**Substitution energy, distance to the site's neighbours and change in volume per atom across point defects in crystals that contain aluminium**

The table below has 13 point defects in crystals that contain aluminium in it. The columns are substitution energy, distance to the site's neighbours and change in volume per atom. None of it is measured. It all comes from r2SCAN runs in the unnamed plane-wave code.

| crystal | crystal structure | defect | substitution energy (eV) | mean distance to neighbours (Å) | change in volume (%) |
|---|---|---|---|---|---|
| InAlN2 | I-42d | Zr-doped, cell of 32 atoms | −1.94 | 2.09 | 0.9 |
| ScAlIn2N4 | P2/m | Sn-doped, −1% biaxial strain in the (001) plane, cell of 32 atoms | 1.55 | 2.21 | 0.7 |
| BaAl2O4 | P6_322 | P-doped, cell of 42 atoms | 7.15 | 2.30 | 5.6 |
| Ga3AlAs4 | P-42m | Fe-doped, −1.2% biaxial strain in the (001) plane, cell of 32 atoms | 1.64 | 2.43 | 0.0 |
| Al2CoCu | Cmmm | Au-doped, cell of 36 atoms | 0.14 | 2.54 | 1.7 |
| AlP | NiAs type | Ge-doped, cell of 72 atoms | 1.61 | 2.55 | 0.3 |
| AlAs | NiAs type | Si-doped, cell of 36 atoms | 1.22 | 2.60 | −0.2 |
| Al6InSb7 | R3m | Ga-doped, cell of 56 atoms | −0.11 | 2.65 | −0.7 |
| Al4SbAsP2 | R3m | Te-doped, cell of 32 atoms | 0.26 | 2.68 | −0.5 |
| Sr2AlGa3Au4 | C222 | In-doped, cell of 30 atoms | 0.88 | 2.78 | 1.5 |
| AlCu | C2/m | Hg-doped, cell of 30 atoms | 0.91 | 2.79 | 1.5 |
| Nb4Al3 | P6/mmm | Sn-doped, cell of 28 atoms | 1.13 | 2.88 | 1.2 |
| ZrAl2Ga | I4/mmm | Sn-doped, cell of 36 atoms | 0.53 | 2.98 | 1.1 |

Sort by the substitution energy and look at the distance to the site's neighbours. It jumps around. No clear relation. The substitution energy runs from −1.94 eV for Zr-doped InAlN2 up to 7.15 eV for P-doped BaAl2O4.